Density of states near the Fermi level, mean nearest-neighbour distance and lattice parameter c of crystals of space group Pmn2_1 that contain germanium

The table lists the density of states near the Fermi level, mean nearest-neighbour distance and lattice parameter c of 7 crystals of space group Pmn2_1 that contain germanium, calculated with PBE in Quantum ESPRESSO. The mean atomic mass in the table is not a result of the calculations. It follows directly from the chemical formula.

```
crystal   DOS within 0.2 eV of the Fermi level (states/eV per atom)  mean atomic mass (u)  mean nearest-neighbour distance (Å)  c (Å)
CoNiGe2                                                         0.4                    66                                 2.34   5.94
CoAuGe2                                                         0.4                   100                                 2.44   6.14
Pt2SiGe                                                         0.2                   123                                 2.48   6.05
PdPtGe2                                                         0.3                   112                                 2.51   6.23
AuRhGe2                                                         0.3                   111                                 2.51   6.29
TiPtSiGe                                                        0.4                    86                                 2.57   6.38
ZnAuGe2                                                         0.4                   102                                 2.67   5.82
```

The data give no clear sign that the mean nearest-neighbour distance depends on the lattice parameter c. The largest lattice parameter c in the table belongs to TiPtSiGe, at 6.38 Å, and the smallest lattice parameter c to ZnAuGe2, at 5.82 Å. The mean lattice parameter c is 6.22 Å among the 3 crystals that contain platinum and 6.05 Å among the others.